This table contains 8 crystals that contain germanium and their transverse speed of sound and Young's modulus, each calculated with PBEsol in the unnamed plane-wave code.

\begin{tabular}{lrrr}
\hline
crystal & structure & transverse speed of sound (km/s) & Young's modulus (GPa) \\
\hline
Ge3C & P-4m2 & 3.380 & 160.17 \\
SiGeSnN4 & P2\_1/m & 3.466 & 162.50 \\
NiGe2 & fluorite & 2.169 & 96.04 \\
Hf2SiGeO8 & Cmmm & 4.019 & 317.12 \\
Ta2NbGe3 & P-3m1 & 2.528 & 178.34 \\
MgTiGeO5 & Amm2 & 4.216 & 196.33 \\
Th2SiGeTe2 & P4/mmm & 2.397 & 125.99 \\
Si4GeC5 & I-4m2 & 6.829 & 419.12 \\
\hline
\end{tabular}

Where the transverse speed of sound is higher, the Young's modulus is usually higher as well. Ge3C and Ta2NbGe3 run against this tendency: Ge3C has the higher transverse speed of sound (3.380 km/s against 2.528 km/s), yet its Young's modulus is lower (160.17 GPa against 178.34 GPa).